For 8 crystals of two elements, densities were calculated with r2SCAN in the unnamed code, and the table gives the results. The mean atomic mass column follows directly from each formula.

```
crystal           mean atomic mass (u)  density (g/cm³)
Al3O4 (Imma)                     20.71            3.614
Ag3P (R-3m)                      88.65            5.496
Mg3N (P6_322)                    21.73            2.241
Y3Ga8 (Immm)                     74.95            6.260
CdAs (NiAs type)                 93.67            6.862
CoB (CsCl type)                  34.87            7.786
In2S3 (R-3c)                     65.16            4.851
TaW3 (R-3m)                     183.12           18.653
```

Broadly, mean atomic mass rises with density. An exception is CoB. Its density, 7.786 g/cm³, is higher than that of Ag3P, 5.496 g/cm³, but its mean atomic mass, 34.87 u, is lower than the 88.65 u of Ag3P. Although the atoms of Ag3P are heavier than those of CoB, Ag3P is less dense. The reason is the volume per atom, 26.782 Å³ for Ag3P against 7.437 Å³ for CoB. At the ends of the density range stand Mg3N, with 2.241 g/cm³, and TaW3, with 18.653 g/cm³.